## Results for crystals that contain nitrogen: mean nearest-neighbour distance, product of resistivity and mean free path and basal-plane Drude plasma energy

The table lists 11 crystals that contain nitrogen with their mean nearest-neighbour distance, product of resistivity and mean free path and basal-plane Drude plasma energy, all calculated with PBEsol in the unnamed plane-wave code.

```
crystal,structure,mean nearest-neighbour distance (Å),resistivity × mean free path (×10⁻¹⁶ Ω m²),basal-plane Drude plasma energy (eV)
ZrHf2CN2,P3m1,2.2520,9.2,7.19
Ti2CN,P-6m2,2.0334,13.2,3.20
RuWN,R3m,2.1360,12.5,4.33
HfWN2,P-6m2,2.1889,43.7,2.22
Al3SbN2,P3m1,2.0378,23.0,6.85
Nb2CN,P4/mmm,2.2057,5.8,8.49
Zr2NbCN2,P-3m1,2.2542,10.4,5.92
NbVCN,R3m,2.0975,9.3,5.71
TaN,wurtzite,1.9653,33.4,2.50
Hf2CN,R-3m,2.2744,10.2,6.94
Ti2VCN2,I4/mmm,2.0692,8.4,6.75
```

Sorting by basal-plane Drude plasma energy roughly sorts by product of resistivity and mean free path as well, but in the opposite direction. Compare Al3SbN2 and NbVCN: the basal-plane Drude plasma energy is 6.85 eV for Al3SbN2 and 5.71 eV for NbVCN, while the product of resistivity and mean free path is 23.0 ×10⁻¹⁶ Ω m² and 9.3 ×10⁻¹⁶ Ω m². So here the higher basal-plane Drude plasma energy goes with the larger product of resistivity and mean free path.